# The density, mean nearest-neighbour distance and formation energy of some crystals that contain silicon

We calculated the density, mean nearest-neighbour distance and formation energy of 10 crystals that contain silicon with PBEsol. The calculations were run in GPAW 26.7.0. The results are in the table. The mean atomic mass follows from the formula alone. It is not a result of the calculations. Not all of these crystals may be possible to make. Calculations like these cannot tell. Some exist only on paper.

```
crystal,structure,mean atomic mass (u),density (g/cm³),mean nearest-neighbour distance (Å),formation energy (eV/atom)
Si5Ge3,P3m1,44.8,3.528,2.384,0.0285
PdWSi,Cm,106.1,12.334,2.522,-0.1593
Si2Ge3Sn,I-4m2,65.5,4.610,2.456,0.0609
HfMnSi2Pb2,C2/m,117.3,9.732,2.702,0.1896
TiVSiGe,Pmm2,49.9,5.784,2.581,-0.4203
Si7Sn9,Pm,79.1,4.748,2.527,0.1581
Zr3WSi2Ge2,Pm,82.4,8.098,2.575,-0.6125
MoSiGe,P3_212,65.6,7.750,2.597,-0.3657
Hf3Nb2SiN6,P-3m1,69.5,10.906,2.144,-1.2703
HfV4Si3,I4/mcm,58.3,6.989,2.456,-0.4783
```

The density and the mean atomic mass tend to rise together. A crystal with a higher density usually has a higher mean atomic mass too. TiVSiGe does not fit the trend when compared with Si2Ge3Sn. It has the higher density of the two (5.784 g/cm³ and 4.610 g/cm³). However, its mean atomic mass is lower (49.9 u and 65.5 u). Si2Ge3Sn is less dense than TiVSiGe even with heavier atoms. Its volume per atom is larger. It is 23.58 Å³ for Si2Ge3Sn and 14.32 Å³ for TiVSiGe. The mean density is 5.954 g/cm³ for the 5 crystals that contain germanium. It is 8.942 g/cm³ for the other crystals.